Listed here are 18 point defects in crystals that contain selenium with their change in volume per atom and distance to the site's neighbours, calculated with rev-vdW-DF2 in CP2K.

| crystal | crystal structure | defect | change in volume (%) | mean distance to neighbours (Å) |
|---|---|---|---|---|
| Ge3SnTe3Se | Pm | In-doped, cell of 32 atoms | -0.78 | 3.14 |
| Hf2Se3S | Pm | Sb-doped, cell of 24 atoms | 0.27 | 2.91 |
| Pt3Se4S2 | P3m1 | Sb-doped, cell of 36 atoms | 0.68 | 2.69 |
| InSe | R3m | Lu-doped, cell of 28 atoms | 1.07 | 2.76 |
| WSeS | P-3m1 | N-doped, +1.5% biaxial strain in the (0001) plane, cell of 24 atoms | -0.44 | 2.01 |
| GeSn4Se5S5 | P3m1 | 6.67% Cl | 0.74 | 2.85 |
| CdHgSeS | R3m | 14.3% As | -0.15 | 2.61 |
| Cu3AsSe4 | I-42m | Bi-doped, cell of 32 atoms | 2.08 | 2.77 |
| In2TeSe | R3m | Bi-doped, cell of 28 atoms | 1.42 | 2.93 |
| NbMoSe4 | P-6m2 | Sb-doped, cell of 24 atoms | 3.25 | 2.79 |
| Mo4Se7S | P3m1 | 25% Sb | 6.61 | 2.74 |
| Sn2Pb3Se4S | Cm | 11.1% In | -1.26 | 3.01 |
| NbWSe4 | P-6m2 | Ta-doped, cell of 24 atoms | 0.09 | 2.59 |
| TaWSe2S2 | P3m1 | P-doped, cell of 24 atoms | 0.08 | 2.43 |
| TaMoSe2S2 | P-6m2 | Sb-doped, −3% biaxial strain in the (0001) plane, cell of 24 atoms | 1.81 | 2.80 |
| NbSnSeS3 | P3m1 | 8.33% Cl | 2.62 | 2.77 |
| Sn3Se4S2 | Cm | Sb-doped, cell of 27 atoms | 0.03 | 3.00 |
| W2Se3S | P3m1 | 25% Bi | 6.87 | 3.03 |

The distance to the site's neighbours ranges from 2.01 Å for N-doped WSeS to 3.14 Å for In-doped Ge3SnTe3Se. The change in volume per atom shows no clear trend with the distance to the site's neighbours. The mean distance to the site's neighbours is 2.51 Å over the 4 crystals that contain tungsten and 2.84 Å over the remaining ones. Although Sb-doped Sn3Se4S2 and W2Se3S with 25% Bi have similar distances to the site's neighbours, 3.00 Å and 3.03 Å, their changes in volume per atom of 0.03 % and 6.87 % are clearly different.